This record gives calculated formation energy, density and volume per atom for 8 crystals with the rock-salt structure. The calculations were run in MACE with MACE-MPA-0. The mean atomic mass was not a result of the calculations. It followed from the chemical formula.

| crystal | formation energy (eV/atom) | density (g/cm³) | mean atomic mass (u) | volume per atom (Å³) |
|---|---|---|---|---|
| WN | 0.18 | 15.5 | 99 | 10.62 |
| ZnSe | −0.43 | 6.2 | 72 | 19.23 |
| DyBi | −0.88 | 9.7 | 186 | 31.75 |
| MoC | 0.17 | 8.7 | 54 | 10.33 |
| FeSi | 0.21 | 5.6 | 42 | 12.54 |
| AgBr | −0.45 | 6.2 | 94 | 25.05 |
| GdAs | −1.54 | 7.5 | 116 | 25.69 |
| GeSb | 0.13 | 6.6 | 97 | 24.56 |

In most cases, the crystals with the higher formation energy showed the smaller volume per atom. The trend did not hold for FeSi compared with MoC. Although FeSi had the higher formation energy (0.21 eV/atom versus 0.17 eV/atom), its volume per atom (12.54 Å³) was larger than that of MoC (10.33 Å³). DyBi came out with the largest volume per atom, 31.75 Å³. At the other end, MoC gave 10.33 Å³.